This table lists the net spin moments per atom of 15 crystals of four elements, which I calculated with HSE06 in the unnamed code. I took the crystal structures as relaxed with PBE and did not relax them again. Note on the mean atomic mass: it is derived from the formula, not from the calculations.

| crystal | structure | net moment per atom (μB) | mean atomic mass (u) |
|---|---|---|---|
| CsYCr2O6 | P4/mmm | 0.40 | 42 |
| ZnCoNiO4 | Imma | 0.14 | 35 |
| AlInCuO4 | R3m | 0.14 | 38 |
| MnZnNiO4 | Imma | 0.14 | 35 |
| TiSiSnC | P3m1 | 0.34 | 52 |
| FeCuIr4Se8 | F-43m | 0.36 | 109 |
| EuCdTeS | R3m | 1.75 | 106 |
| FeSnBi2O6 | Cm | 0.40 | 69 |
| MnSnBi2O6 | Cm | 0.49 | 69 |
| La4CoPdO8 | C2/m | 0.21 | 61 |
| Ca2TiRuO6 | P4/mmm | 0.20 | 33 |
| Fe2RuBiO6 | R3 | 0.10 | 52 |
| Ba2MnHgS4 | P4/mmm | 0.61 | 82 |
| TiAl2BiO6 | R32 | 0.10 | 41 |
| LaTiAl2O6 | R32 | 0.10 | 34 |

Averaged over the 11 crystals that contain oxygen, the net spin moment per atom is 0.22 μB. For the rest it is 0.77 μB. On the whole, a higher mean atomic mass goes with a larger net spin moment per atom in this table. Against this tendency, the net spin moment per atom of Fe2RuBiO6 (0.10 μB) is smaller than that of Ca2TiRuO6 (0.20 μB), although Fe2RuBiO6 has a higher mean atomic mass (52 u against 33 u).